### A comparison of mean nearest-neighbour distance, maximum zone-centre phonon frequency without LO shift and band gap in crystals of space group P6_3/mmc that contain oxygen

Calculations with PBEsol in VASP 6.6.1 provided the mean nearest-neighbour distance, maximum zone-centre phonon frequency without LO shift and band gap of 9 crystals of space group P6_3/mmc that contain oxygen, which are presented in the following table.

```json
[
  {"crystal": "BaO", "mean nearest-neighbour distance (Å)": 2.5924, "max. phonon at Γ, no LO shift (cm⁻¹)": 253.14, "band gap (eV)": 2.2},
  {"crystal": "RbO", "mean nearest-neighbour distance (Å)": 2.2008, "max. phonon at Γ, no LO shift (cm⁻¹)": 807.12, "band gap (eV)": 2.1},
  {"crystal": "ScInO2", "mean nearest-neighbour distance (Å)": 2.1426, "max. phonon at Γ, no LO shift (cm⁻¹)": 592.19, "band gap (eV)": 0.0},
  {"crystal": "KO", "mean nearest-neighbour distance (Å)": 2.1270, "max. phonon at Γ, no LO shift (cm⁻¹)": 807.71, "band gap (eV)": 2.2},
  {"crystal": "AlInCd2O5", "mean nearest-neighbour distance (Å)": 2.1088, "max. phonon at Γ, no LO shift (cm⁻¹)": 696.16, "band gap (eV)": 0.2},
  {"crystal": "YAlO3", "mean nearest-neighbour distance (Å)": 1.9308, "max. phonon at Γ, no LO shift (cm⁻¹)": 848.70, "band gap (eV)": 3.6},
  {"crystal": "LiInO2", "mean nearest-neighbour distance (Å)": 1.8805, "max. phonon at Γ, no LO shift (cm⁻¹)": 910.46, "band gap (eV)": 1.9},
  {"crystal": "LiGaO2", "mean nearest-neighbour distance (Å)": 1.8261, "max. phonon at Γ, no LO shift (cm⁻¹)": 936.84, "band gap (eV)": 2.7},
  {"crystal": "LiAlO2", "mean nearest-neighbour distance (Å)": 1.7992, "max. phonon at Γ, no LO shift (cm⁻¹)": 959.43, "band gap (eV)": 3.9}
]
```

In the majority of cases, the crystals of larger mean nearest-neighbour distance are those of lower maximum zone-centre phonon frequency without LO shift. One departure from the trend concerns RbO and ScInO2. With 2.2008 Å against 2.1426 Å, RbO has the larger mean nearest-neighbour distance, but its maximum zone-centre phonon frequency without LO shift (807.12 cm⁻¹) is higher than that of ScInO2 (592.19 cm⁻¹). A steady rise in mean nearest-neighbour distance is seen when one element is exchanged for the one below it in its group: LiAlO2 1.7992 Å, LiGaO2 1.8261 Å, LiInO2 1.8805 Å.